# Calculated outward shift of the neighbours, defect formation energy and maximum shift of a host atom for point defects in crystals that contain oxygen

Below are the outward shift of the neighbours, defect formation energy and maximum shift of a host atom of 15 point defects in crystals that contain oxygen. All values were calculated with SevenNet-l3i5 using SevenNet 0.13.0.

```
crystal,crystal structure,defect,mean outward shift of neighbours (Å),defect formation energy (eV),max. shift of a host atom (Å)
LaYAl2O6,R32,"Al vacancy, cell of 39 atoms",0.1,11.11,0.61
HfSiGe2O8,Cmmm,"Ge vacancy, cell of 23 atoms",0.2,9.48,0.73
MgAlInO4,Imma,"Mg vacancy, cell of 27 atoms",0.1,7.97,0.22
Li3TaO4,I-43m,"O vacancy (next to 3 Li and 3 Ta), cell of 31 atoms",0.0,6.25,0.13
Ba2ZrSnO6,P4/mmm,"O vacancy (next to 2 Zr), cell of 29 atoms",0.1,5.77,0.20
YNbO4,P2/c,"O vacancy (4-fold site), cell of 23 atoms",0.0,5.74,0.20
Zr2HfTiO8,C222,"O vacancy (next to 1 Ti and 2 Zr), cell of 35 atoms",0.0,5.61,0.16
Mg3ZnO4,Cmmm,"O vacancy (next to 4 Mg and 2 Zn), cell of 31 atoms",-0.1,5.53,0.27
TiO2,I4_1/amd,"Ti vacancy, cell of 29 atoms",0.1,5.52,0.22
HfTi2GeO8,P2/m,"O vacancy (next to 1 Hf and 2 Ti), cell of 23 atoms",0.2,5.15,0.29
Ga2SiO5,Pnma,"O vacancy (site 2 of 4), cell of 31 atoms",-0.3,4.65,0.47
Sc2GaInO6,P-3m1,"O vacancy (next to 3 Ga and 1 Sc), cell of 29 atoms",0.3,3.43,0.70
Rb2Sn2O3,R-3m,"Rb vacancy (site 2 of 2), cell of 27 atoms",0.2,1.70,0.21
PbSbBrO2,I4mm,"Pb-on-Sb antisite, cell of 25 atoms",0.3,-0.40,0.27
Mg2ZnO3,I4/mmm,"Mg-on-Zn antisite, +0.75% biaxial strain in the (001) plane, cell of 30 atoms",0.0,-2.80,0.03
```

The defect formation energy is highest for the Al vacancy in LaYAl2O6 and lowest for the Mg-on-Zn antisite in Mg2ZnO3, with values of 11.11 eV and −2.80 eV. We see no clear relation between the outward shift of the neighbours and the defect formation energy in this table.

We treat the defects as neutral, with energies given for exchange of atoms with the pure elements.